## Point defects in crystals that contain iridium: computed maximum shift of a host atom and outward shift of the neighbours

This memo covers 11 point defects in crystals that contain iridium. For each one the table gives maximum shift of a host atom and outward shift of the neighbours, as calculated with PET-OMat-S in UPET.

| crystal | crystal structure | defect | max. shift of a host atom (Å) | mean outward shift of neighbours (Å) |
|---|---|---|---|---|
| IrRuW2O8 | Cmm2 | Ru-on-W antisite (site 2 of 2), cell of 24 atoms | 0.1 | 0.019 |
| ScIr2 | cubic Laves | Ir-on-Sc antisite, cell of 24 atoms | 0.2 | -0.056 |
| AlIr | CsCl type | Al vacancy, cell of 31 atoms | 0.1 | 0.011 |
| Co3IrSi4 | R3 | Si-on-Co antisite, cell of 32 atoms | 0.2 | 0.032 |
| LiAl2Ir | Heusler | Li vacancy, cell of 31 atoms | 0.1 | -0.104 |
| MnIrSb | half-Heusler | Ir-on-Mn antisite, cell of 24 atoms | 0.0 | -0.039 |
| CoIrSi4 | R-3m | Si-on-Co antisite, cell of 24 atoms | 0.2 | 0.158 |
| Zr2PtIr3Si4 | P-4m2 | Pt-on-Ir antisite (5-fold site), cell of 30 atoms | 0.0 | 0.020 |
| Al2PtIr | P4/mmm | Al-on-Pt antisite, cell of 32 atoms | 0.1 | -0.006 |
| ZnIr2Si2 | P-3m1 | Ir vacancy, cell of 29 atoms | 0.4 | -0.052 |
| Ti2PdIrSi4 | Pm | Ti-on-Ir antisite, cell of 32 atoms | 0.1 | 0.078 |

There is no obvious pattern connecting outward shift of the neighbours with maximum shift of a host atom in the table. The outward shift of the neighbours is largest for the Si-on-Co antisite in CoIrSi4, at 0.158 Å, and smallest for the Li vacancy in LiAl2Ir, at -0.104 Å. Averaged over the 5 crystals that contain silicon, the outward shift of the neighbours is 0.047 Å. The others average -0.029 Å.